**Crystals of space group P4/nmm: elastic constant C33, Young's modulus and elastic constant C13**

The table lists the elastic constant C33, Young's modulus and elastic constant C13 of 19 crystals of space group P4/nmm, calculated with SevenNet-l3i5 in SevenNet.

| crystal | C33 (GPa) | Young's modulus (GPa) | C13 (GPa) |
|---|---|---|---|
| Mg3SiO5 | 196.6 | 185.25 | 105 |
| AlInFe2Co4 | 232.8 | 158.28 | 178 |
| ThNi2P2 | 245.8 | 154.72 | 136 |
| MgCdO2 | 199.1 | 149.41 | 96 |
| ThSO | 177.7 | 146.13 | 90 |
| MgZn2SiO5 | 192.7 | 142.25 | 126 |
| LiZrSiAs | 125.2 | 123.21 | 53 |
| ThTeO | 63.3 | 91.35 | 58 |
| MnAlPb | 47.5 | 74.00 | 12 |
| ThAsTe | 93.0 | 63.32 | 52 |
| AgBiTeO | 83.9 | 54.34 | 49 |
| SrAlP | 107.2 | 53.26 | 15 |
| PdIrGe | 296.5 | 51.77 | 125 |
| CdPtPb | 92.7 | 44.46 | 59 |
| SrZn2Ga2 | 81.2 | 42.45 | 42 |
| ZnPbPF | 93.1 | 36.92 | 50 |
| In2PF | 99.3 | 34.81 | 30 |
| SrSbP | 97.4 | 32.42 | 16 |
| MgAlSi | 90.8 | 16.11 | 50 |

- On the whole, the Young's modulus rises with the elastic constant C13.
- For ZnPbPF and MnAlPb the order is different: ZnPbPF has the higher elastic constant C13 (50 GPa versus 12 GPa), while its Young's modulus (36.92 GPa) is lower than that of MnAlPb (74.00 GPa).
- Mg3SiO5 has the highest Young's modulus (185.25 GPa), while MgAlSi has the lowest Young's modulus (16.11 GPa).
- With elastic constant C13 values of 126 GPa and 125 GPa, MgZn2SiO5 and PdIrGe are nearly matched, while their Young's modulus values of 142.25 GPa and 51.77 GPa are not.
- The 6 crystals that contain oxygen have a mean Young's modulus of 128.12 GPa, against 68.13 GPa for the others.